Crystals of space group Pa-3: Debye temperature, density and volume per atom

For this table I ran UPET with PET-OMat-S+D3(BJ) on 13 crystals of space group Pa-3 and took their Debye temperature, density and volume per atom from the output.

```
crystal  elastic Debye temperature (K)  density (g/cm³)  volume per atom (Å³)
SrTe2                            93.13              4.8                 39.76
CaTe2                           150.13              4.7                 34.70
InAs                            227.16              6.1                 25.81
MgTe2                           236.03              5.5                 28.36
BeTe2                           268.06              6.6                 22.12
TlHO2                           295.49              9.1                 10.83
GaAs                            313.38              5.7                 21.00
AlAs                            370.06              4.1                 20.81
LuHO2                           425.30              8.7                  9.91
InHO2                           497.92              6.4                  9.63
SnO2                            551.00              7.3                 11.36
ScHO2                           770.13              3.7                  8.84
AlHO2                          1097.23              3.7                  6.81
```

As far as I can see, Debye temperature tends to drop as volume per atom rises in this set. One case that goes against this is AlAs and TlHO2: AlAs has the larger volume per atom of the two (20.81 Å³ against 10.83 Å³), yet its Debye temperature of 370.06 K is higher than the 295.49 K of TlHO2. For the 6 crystals that contain oxygen I get a mean Debye temperature of 606.18 K, against 236.85 K for all the others.